# Table of Poisson's ratio, elastic constant C13 and estimated Vickers hardness for crystals of three elements

Here are 7 crystals of three elements with their Poisson's ratio, elastic constant C13 and estimated Vickers hardness. The values come from MACE-MPA-0 calculations run in MACE 0.3.16.

| crystal | Poisson's ratio | C13 (GPa) | estimated Vickers hardness (GPa) |
|---|---|---|---|
| Si4GeC5 (I-4) | 0.2069 | 146.4 | 23 |
| GaAlN2 (P3m1) | 0.2417 | 70.4 | 16 |
| AlIn2N3 (I-4m2) | 0.3060 | 115.9 | 9 |
| AlGa4P5 (I-4) | 0.2847 | 63.6 | 6 |
| Ga2AsP (P-4m2) | 0.2686 | 55.8 | 6 |
| Ga3As2P (P3m1) | 0.2730 | 38.8 | 6 |
| Al5BSb6 (P3m1) | 0.3110 | 36.4 | 4 |

Crystals with a higher estimated Vickers hardness mostly have a higher elastic constant C13 as well, though not in every case. This does not hold for GaAlN2 and AlIn2N3, though: the estimated Vickers hardness of GaAlN2 is higher (16 GPa compared with 9 GPa), yet its elastic constant C13 is lower than that of AlIn2N3 (70.4 GPa compared with 115.9 GPa). Mean elastic constant C13: 57.1 GPa for the 4 crystals that contain gallium, 99.6 GPa for all others.